Volume per atom, band gap and formation energy for a set of crystals that contain aluminium

Here we consider 15 crystals that contain aluminium and report their volume per atom, band gap and formation energy, which were calculated at the AM05 level with Quantum ESPRESSO 7.5. It is worth recalling that AM05 tends to give band gaps smaller than those measured.

```
crystal,structure,volume per atom (Å³),band gap (eV),formation energy (eV/atom)
AlGaInSb3,P3m1,30.907,0.00,-0.0873
AlGaIn2Sb3As,Amm2,30.148,0.00,-0.1237
Al2CuAg,P-3m1,16.501,0.00,0.0386
Al2CuAu,P-3m1,16.384,0.00,-0.1781
Al2CuPd,P-3m1,15.628,0.00,-0.2803
Al3Rh,R-3m,15.005,0.00,-0.3983
Al2CuAg,P-6m2,14.694,0.00,-0.0940
Al2NiAg,P-6m2,14.142,0.00,-0.2681
La2YAlO6,P3m1,13.608,2.80,-2.9870
LaAlO3,P3m1,13.242,2.23,-2.6966
Y2ScAlO6,P-6m2,12.595,3.17,-3.3546
Al2Ni7Ge2,P-6m2,11.868,0.00,-0.3867
TaAlO4,I-4m2,11.561,2.33,-2.8067
Al2CO,I-42d,11.278,1.78,-1.1546
AlCo,CsCl type,11.203,0.00,-0.5870
```

A higher formation energy generally goes along with a larger volume per atom in this set. Among the departures from this tendency is AlCo. Its formation energy of −0.5870 eV/atom exceeds the −2.9870 eV/atom of La2YAlO6, whereas its volume per atom (11.203 Å³) is smaller than the 13.608 Å³ found for La2YAlO6. A second exception concerns Al2CO and Y2ScAlO6. Although Al2CO has the higher formation energy (−1.1546 eV/atom against −3.3546 eV/atom), its volume per atom is smaller than that of Y2ScAlO6 (11.278 Å³ against 12.595 Å³). Of all entries, AlGaInSb3 shows the largest volume per atom and AlCo the smallest.